Results for crystals of space group Immm: band gaps

Using GPAW 26.7.0 at the PBE0@PBE level, the band gaps were computed for 20 crystals of space group Immm, and the table below reports them. The geometries entering the workflow had already been relaxed using PBE, not the method of the property calculations. While the other values are calculated, the mean atomic mass is simply obtained from the chemical formula.

```
crystal    band gap (eV)  mean atomic mass (u)
K3BrCl2            6.559                    45
HfSi3O8            6.367                    33
Zr3HfO8            6.328                    48
Si3GeO8            6.279                    24
Cs2CdClF3          5.983                    67
Si3SnO8            5.981                    28
LiC                5.365                     9
Mg2ZnO3            5.222                    27
Rb4AgCl5           5.089                    63
Na4AgCl5           4.979                    38
Si2GeSnO8          4.757                    31
SiGe3O8            4.502                    31
HfSiSn2O8          4.378                    48
Hf2GeSnO8          4.348                    56
Mg2CdO3            3.716                    35
HfGeSn2O8          3.647                    51
SiSn3O8            3.643                    43
Y2InN3             3.068                    56
Zr2GeO6            2.878                    39
Y2AlN3             2.469                    41
```

Looking at the band gap column, K3BrCl2 stands at the top with 6.559 eV, whereas Y2AlN3, at 2.469 eV, has the smallest band gap of the table. The values for band gap and mean atomic mass appear unrelated in this table.